**Ionisation energy and mean nearest-neighbour distance of films that contain antimony**

For 12 films that contain antimony I calculated the ionisation energy and mean nearest-neighbour distance with LDA, using Quantum ESPRESSO 7.5, and collected the results below.

```
crystal,crystal structure,film,ionisation energy (eV),mean nearest-neighbour distance (Å)
SbAs(11-20),R3m,6.1 Å,4.89,2.578
Al4SbAs3(10-10),–,"14 Å, Sb at the surface",4.63,2.449
ScNbCo2Sb2(11-20),R3m,8.3 Å,4.41,2.429
Na2YSbF8(11-20),–,"8 Å, Sb at the surface",6.80,2.138
AlSb(110),zinc blende,15.2 Å,5.02,2.633
Li3Zn2SbO6(010),C2/m,4.5 Å,5.83,1.926
GaInSbAs(11-20),P3m1,6.4 Å,5.10,2.534
AlInSbAs(11-20),P3m1,6.4 Å,5.16,2.539
Ga3SbAs2(10-10),–,"10 Å, Sb at the surface",4.30,2.443
Al4InSbAs4(010),Imm2,8.2 Å,5.18,2.466
IrSbS(100),Pmn2_1,3.8 Å,4.99,2.353
LiZnSb(11-20),P6_3mc,4.3 Å,4.48,2.576
```

Na2YSbF8(11-20) has the highest ionisation energy in the table at 6.80 eV, and Ga3SbAs2(10-10) the lowest at 4.30 eV. There is no clear trend linking ionisation energy to mean nearest-neighbour distance among these crystals.